Band gap and lattice parameter c across a set of crystals of space group I4/m

We calculated the band gap and lattice parameter c of 6 crystals of space group I4/m with PBE+D3(BJ), running the calculations in the unnamed code. The table gathers the results. The mean atomic mass was not calculated in the usual sense. You can get it from the formula alone.

```
crystal  mean atomic mass (u)  band gap (eV)  c (Å)
TaF5                    45.99            5.1  4.077
NbF5                    31.32            4.5  4.089
BiF5                    50.66            2.1  4.336
NbCl5                   45.03            1.7  4.960
NbBr5                   82.07            1.1  5.265
NbH5                    16.32            0.0  3.376
```

For lattice parameter c, the table runs from 3.376 Å for NbH5 up to 5.265 Å for NbBr5. As a rough rule, crystals with a higher mean atomic mass also tend to have a larger lattice parameter c.

The trend breaks for TaF5 and NbF5: TaF5 has a higher mean atomic mass (45.99 u, against 31.32 u for NbF5), but the lattice parameter c of TaF5 is smaller, at 4.077 Å against 4.089 Å. In NbF5 4.089 Å, NbCl5 4.960 Å, NbBr5 5.265 Å, a single element is replaced by the next one down its group each time, and the lattice parameter c goes up with each replacement.